The table lists the calculated change in volume per atom and density of states near the Fermi level of 8 point defects in crystals that contain cadmium, obtained with r2SCAN in the unnamed plane-wave code.

| crystal | crystal structure | defect | change in volume (%) | DOS within 0.4 eV of the Fermi level (states/eV per atom) |
|---|---|---|---|---|
| ZnCdO2 | R-3m | In-doped, cell of 28 atoms | 1.184 | 0.0 |
| RbCd4As3 | R-3m | 8.33% C | −2.373 | 0.1 |
| Cd2SnSe2S | P3m1 | 12.5% Ga | −0.843 | 0.1 |
| Cd2SnSeS2 | I4mm | Ag-doped, cell of 30 atoms | −2.462 | 0.1 |
| Cd3SeS2 | P-3m1 | 12.5% Bi | 3.998 | 0.2 |
| Mg4CdTe4Se | R-3m | As-doped, cell of 30 atoms | −1.633 | 0.2 |
| CdCu2SnTe2Se2 | Fmm2 | As-doped, cell of 32 atoms | −1.523 | 0.3 |
| Th8Cd3Cu | P422 | Au-doped, cell of 24 atoms | −0.947 | 1.2 |

No consistent connection between density of states near the Fermi level and change in volume per atom appears in the table. Among these crystals the density of states near the Fermi level is highest for Au-doped Th8Cd3Cu (1.2 states/eV per atom) and lowest for In-doped ZnCdO2 (0.0 states/eV per atom).